Calculated c-axis Drude plasma energy, Fermi velocity, density and mean nearest-neighbour distance of crystals that contain tin

Listed below are the c-axis Drude plasma energy, Fermi velocity, density and mean nearest-neighbour distance of 12 crystals that contain tin. All values were calculated at the PBEsol level, with VASP used throughout.

```
crystal	c-axis Drude plasma energy (eV)	mean Fermi velocity (×10⁵ m/s)	density (g/cm³)	mean nearest-neighbour distance (Å)
Pd3Sn (I4/mmm)	7.5	7.954	11.6	2.7806
Si3Sn (I4/mmm)	12.9	13.443	4.8	2.8420
NbSnC2 (R3m)	4.6	4.360	6.5	2.0993
AgSn3 (I4/mmm)	7.8	10.212	8.1	3.1888
AuSn (NiAs type)	6.9	11.410	11.6	2.8150
Cu3Sn (I4/mmm)	7.5	9.848	9.3	2.6853
Sn2O (CdI2 type)	6.2	9.190	7.5	2.4796
RhSn (NiAs type)	4.2	7.716	9.8	2.6655
Cu2PdSn (P-6m2)	7.3	7.549	8.9	2.4766
Au2PdSn (P-6m2)	6.1	6.954	12.7	2.7221
BaPtSn (P-6m2)	3.7	4.238	8.7	2.9534
Cu2SnSb (P-6m2)	6.5	8.502	8.2	2.5991
```

A tendency is observed for the Fermi velocity to be higher where the c-axis Drude plasma energy is higher. A departure from this tendency is seen for Cu2PdSn and Sn2O. Although the c-axis Drude plasma energy of Cu2PdSn (7.3 eV) is higher than that of Sn2O (6.2 eV), its Fermi velocity is lower, at 7.549 ×10⁵ m/s against 9.190 ×10⁵ m/s. The highest c-axis Drude plasma energy in the table is found for Si3Sn (12.9 eV), and the lowest for BaPtSn (3.7 eV).